### On the surface energy and mean nearest-neighbour distance of films that contain oxygen

For 18 films that contain oxygen, surface energy and mean nearest-neighbour distance were calculated with MACE-MPA-0 in MACE and are tabulated below.

```
crystal         crystal structure    film  surface energy (J/m²)  mean nearest-neighbour distance (Å)
Y2BiO2(101)                I4/mmm  11.1 Å                    0.7                               2.4089
LaBiTeO2(100)                I4mm   4.0 Å                    0.6                               2.4009
Gd2SeO2(101)               I4/mmm   7.3 Å                    0.8                               2.3439
CdO(110)                rock salt  11.8 Å                    1.1                               2.3403
Y2O3(001)                 P-42_1c  11.7 Å                    1.3                               2.1304
CoPtSeO(11-20)                R3m   9.4 Å                    0.2                               2.1036
Sc2O3(0001)                  R-3c   9.6 Å                    1.3                               2.0391
Mg2ZnCdO4(010)                 Cm   6.7 Å                    1.0                               1.9672
AlAuO2(10-10)            P6_3/mmc  10.2 Å                    0.8                               1.9617
LiAlO2(11-20)                R-3m   7.1 Å                    1.9                               1.8872
Ga2O3(0001)                  R-3c   4.5 Å                    1.1                               1.8424
VO2(001)                   rutile   5.7 Å                    1.1                               1.8064
SiO2(110)                  rutile   8.9 Å                    1.1                               1.7564
HfSiO4(110)              I4_1/amd   7.0 Å                    1.2                               1.7292
MgSiO3(100)                  C2/m  18.5 Å                    0.2                               1.7194
GaPN2O(010)                    Cm  17.6 Å                    1.6                               1.6497
AlPO4(100)                    I-4   5.1 Å                    0.5                               1.5815
CO2(100)                 P4_12_12  10.2 Å                   −0.6                               1.3259
```

Sorting by the surface energy gives no clear trend in the mean nearest-neighbour distance. LiAlO2(11-20) shows the highest surface energy here (1.9 J/m²), while CO2(100) shows the lowest (−0.6 J/m²).